# Calculated electron affinity and band gap of films that contain tellurium

Below are 9 films that contain tellurium. Their electron affinity and band gap come from HSE06@PBE calculations run in GPAW 26.7.0. These values rest on structures relaxed earlier with PBEsol.

| crystal | crystal structure | film | electron affinity (eV) | band gap (eV) |
|---|---|---|---|---|
| LiBiTeSe(100) | Pmn2_1 | 4.5 Å | 3.401 | 1.802 |
| AlInTeC(11-20) | R3m | 5.8 Å | 4.146 | 1.002 |
| Sn3Te2Se(10-10) | P-3m1 | 15.1 Å | 4.000 | 0.273 |
| Sn2PbTe2Se(11-20) | P3m1 | 4.4 Å | 3.443 | 1.412 |
| Cd3TeSeS(010) | Cm | 4.3 Å | 3.369 | 2.821 |
| In2TeS(110) | Pmn2_1 | 7.8 Å | 4.470 | 1.280 |
| YAgTe2(100) | P-42_1m | 13.8 Å | 4.127 | 1.611 |
| CaPbTe2(11-20) | – | 9 Å, Te at the surface | 2.968 | 1.972 |
| Mg3TeSeS(11-20) | P3m1 | 4.2 Å | 2.911 | 3.774 |

- The electron affinity is largest for In2TeS(110) (4.470 eV) and smallest for Mg3TeSeS(11-20) (2.911 eV).
- The electron affinity and the band gap tend to run against each other. A larger electron affinity usually comes with a smaller band gap.
- In2TeS(110) and Sn3Te2Se(10-10) go the other way. Although the electron affinity of In2TeS(110) is larger (4.470 eV versus 4.000 eV), its band gap of 1.280 eV is larger than the 0.273 eV found for Sn3Te2Se(10-10).
- Taking only the 5 crystals that contain selenium, the mean electron affinity comes to 3.425 eV, against 3.928 eV for the remaining ones.